For 15 crystals that contain germanium, we calculated the band gaps with HSE06, running VASP 6.6.1. Here is what came out. The crystal structures were relaxed beforehand with PBEsol. The mean atomic mass needs no calculation, since the formula fixes it.

| crystal | mean atomic mass (u) | band gap (eV) |
|---|---|---|
| Ge3N4 (Fd-3m) | 39.1 | 3.46 |
| SiGe2SnO8 (Pmmm) | 35.0 | 3.42 |
| GeSiC2 (P3m1) | 31.2 | 3.16 |
| ZrTiGe2O6 (Fm-3m) | 38.0 | 2.84 |
| GeC (zinc blende) | 42.3 | 2.40 |
| CaCu2GeTe4 (I-42m) | 93.8 | 1.26 |
| Si11Ge (Pmm2) | 31.8 | 1.17 |
| Si3Ge2Sn (Imm2) | 58.0 | 0.91 |
| Ge2Bi2Te4Se (Cm) | 128.1 | 0.57 |
| Cd2CuAg3Ge2Te8 (C2) | 111.1 | 0.54 |
| WSiGe (P3_212) | 94.9 | 0.38 |
| Ge4SnTe3Se2 (Cm) | 95.0 | 0.25 |
| Si4Ge7Sn (P3m1) | 61.6 | 0.16 |
| ReGe (P2_13) | 129.4 | 0.00 |
| Ge2Sb2Te5 (Cm) | 114.1 | 0.00 |

As a rough rule here, the larger the band gap, the lower the mean atomic mass. A case that breaks the pattern is Ge2Bi2Te4Se next to Si4Ge7Sn. Its band gap is larger, 0.57 eV compared with 0.16 eV, and still its mean atomic mass is higher, 128.1 u compared with 61.6 u. The mean band gap is 0.52 eV among the 5 crystals that contain tellurium and 1.79 eV among those that don't.